# Table of defect formation energy, outward shift of the neighbours and maximum shift of a host atom for molybdenum vacancies

UPET 0.3.1 calculations with PET-OMAD-S gave the defect formation energy, outward shift of the neighbours and maximum shift of a host atom of the 10 molybdenum vacancies tabulated below.

```
crystal  crystal structure                                                                defect  defect formation energy (eV)  mean outward shift of neighbours (Å)  max. shift of a host atom (Å)
WMoN2                P-6m2  Mo vacancy, +1% biaxial strain in the (0001) plane, cell of 35 atoms                          -1.6                                   0.0                          0.125
ZrMoSi                Fmmm                                          Mo vacancy, cell of 23 atoms                           3.2                                   0.0                          0.098
AlMo3                Pm-3n                                          Mo vacancy, cell of 31 atoms                           3.4                                   0.0                          0.080
AlPtMo6               Pm-3                                          Mo vacancy, cell of 31 atoms                           3.1                                   0.0                          0.143
AlMoB                 Cmcm                                          Mo vacancy, cell of 29 atoms                           2.5                                   0.0                          0.166
PtMo               WC type  Mo vacancy, −1% biaxial strain in the (0001) plane, cell of 35 atoms                           1.7                                   0.0                          0.033
Mo3B2               P4/mbm                           Mo vacancy (12-fold site), cell of 29 atoms                           1.7                                   0.0                          0.057
TiMo8               I4/mmm                  Mo vacancy (next to 6 Mo and 2 Ti), cell of 26 atoms                           3.2                                   0.0                          0.061
RuMo               WC type                                          Mo vacancy, cell of 35 atoms                           2.7                                   0.0                          0.059
W2MoSi6               C222                                          Mo vacancy, cell of 35 atoms                           3.0                                  -0.1                          0.097
```

The maximum shift of a host atom and the defect formation energy show no clear relation in this table.

All defects are neutral. Their energies are for atoms exchanged with the pure elements.